Minimum optical phonon frequency, density and maximum zone-centre phonon frequency without LO shift of selected crystals of space group P4/mmm

Here are minimum optical phonon frequency, density and maximum zone-centre phonon frequency without LO shift of 7 crystals of space group P4/mmm. Every number comes from a PBEsol calculation in VASP 6.6.1.

\begin{tabular}{lrrr}
\hline
crystal & min. optical phonon at Γ (cm⁻¹) & density (g/cm³) & max. phonon at Γ, no LO shift (cm⁻¹) \\
\hline
MgPd & 239 & 7.0 & 257.8 \\
Ti2CoMo & 139 & 7.4 & 304.4 \\
ZrHf3N4 & 108 & 12.4 & 550.0 \\
Sc2InN3 & 92 & 5.8 & 619.9 \\
Hg2Ir & 69 & 15.5 & 187.8 \\
InH2F & 68 & 3.7 & 1639.2 \\
NaSr2AuO4 & 62 & 6.5 & 652.4 \\
\hline
\end{tabular}

In most cases, the crystal with the higher density has the lower maximum zone-centre phonon frequency without LO shift. The tendency breaks for ZrHf3N4 and MgPd. Although the density of ZrHf3N4 (12.4 g/cm³) is higher than that of MgPd (7.0 g/cm³), the maximum zone-centre phonon frequency without LO shift of ZrHf3N4 (550.0 cm⁻¹) is higher than that of MgPd (257.8 cm⁻¹). Of all entries, Hg2Ir has the highest density, at 15.5 g/cm³. InH2F has the lowest, at 3.7 g/cm³.